# Lattice parameter a, formation energy and bulk modulus for crystals of the CsCl type

We calculated the lattice parameter a, formation energy and bulk modulus of 11 crystals of the CsCl type. The method was PBE, and the program was the unnamed code. The results are in the table.

```json
[
  {"crystal": "ZnPb", "a (Å)": 3.660, "formation energy (eV/atom)": 0.170, "bulk modulus (GPa)": 43},
  {"crystal": "LiMg", "a (Å)": 3.433, "formation energy (eV/atom)": -0.066, "bulk modulus (GPa)": 26},
  {"crystal": "TiNb", "a (Å)": 3.267, "formation energy (eV/atom)": 0.077, "bulk modulus (GPa)": 136},
  {"crystal": "LiAg", "a (Å)": 3.178, "formation energy (eV/atom)": -0.226, "bulk modulus (GPa)": 42},
  {"crystal": "TiMo", "a (Å)": 3.164, "formation energy (eV/atom)": -0.032, "bulk modulus (GPa)": 173},
  {"crystal": "TiRu", "a (Å)": 3.082, "formation energy (eV/atom)": -0.750, "bulk modulus (GPa)": 215},
  {"crystal": "RuGe", "a (Å)": 3.035, "formation energy (eV/atom)": -0.231, "bulk modulus (GPa)": 212},
  {"crystal": "TiNi", "a (Å)": 3.011, "formation energy (eV/atom)": -0.358, "bulk modulus (GPa)": 160},
  {"crystal": "AlRh", "a (Å)": 3.001, "formation energy (eV/atom)": -1.079, "bulk modulus (GPa)": 196},
  {"crystal": "RuSi", "a (Å)": 2.936, "formation energy (eV/atom)": -0.626, "bulk modulus (GPa)": 255},
  {"crystal": "AlCo", "a (Å)": 2.852, "formation energy (eV/atom)": -0.595, "bulk modulus (GPa)": 180}
]
```

Formation energy and lattice parameter a tended to rise together. A higher formation energy usually came with a larger lattice parameter a. The tendency failed for TiNi and TiRu. TiNi had a higher formation energy (-0.358 eV/atom against -0.750 eV/atom). But its lattice parameter a of 3.011 Å was smaller than the 3.082 Å of TiRu. AlCo was another exception. Its formation energy was higher than that of AlRh (-0.595 eV/atom against -1.079 eV/atom). Yet its lattice parameter a was smaller than that of AlRh (2.852 Å against 3.001 Å). The formation energy ranged from -1.079 eV/atom for AlRh to 0.170 eV/atom for ZnPb.